Change in volume per atom and distance to the site's neighbours of selected point defects in crystals that contain silicon

The table lists the change in volume per atom and distance to the site's neighbours of 8 point defects in crystals that contain silicon, calculated at the MACE-MPA-0 level with MACE 0.3.16.

\begin{tabular}{lrrrr}
\hline
crystal & crystal structure & defect & change in volume (\%) & mean distance to neighbours (Å) \\
\hline
Li2TiSiO5 & P4/nmm & Bi-doped, cell of 36 atoms & 5.077 & 2.0923 \\
ZrHf2TiSi4 & Pm & Bi-doped, cell of 32 atoms & 2.576 & 2.8262 \\
WSi2 & I4/mmm & Pb-doped, cell of 48 atoms & 1.820 & 2.7998 \\
HfSiO4 & I4\_1/amd & Pb-doped, cell of 36 atoms & 1.771 & 2.2728 \\
TiSi & Cmmm & 6.25\% Ge, +1.2\% biaxial strain in the (100) plane & 0.539 & 2.7669 \\
Si2GeN4 & P2\_1/m & V-doped, cell of 28 atoms & 0.344 & 1.8326 \\
SiC & wurtzite & N-doped, cell of 36 atoms & -0.555 & 1.9483 \\
BeSiN2 & Pna2\_1 & B-doped, cell of 64 atoms & -1.254 & 1.6392 \\
\hline
\end{tabular}

The change in volume per atom ranges from −1.254 % for B-doped BeSiN2 to 5.077 % for Bi-doped Li2TiSiO5. A larger change in volume per atom is, for the most part, accompanied by a larger distance to the site's neighbours. This tendency is not without exceptions. Although Bi-doped Li2TiSiO5 has the larger change in volume per atom (5.077 % against 1.820 % for Pb-doped WSi2), its distance to the site's neighbours of 2.0923 Å is smaller than that of Pb-doped WSi2, 2.7998 Å. The mean change in volume per atom is 2.731 % for the 3 crystals that contain titanium and 0.425 % for all others.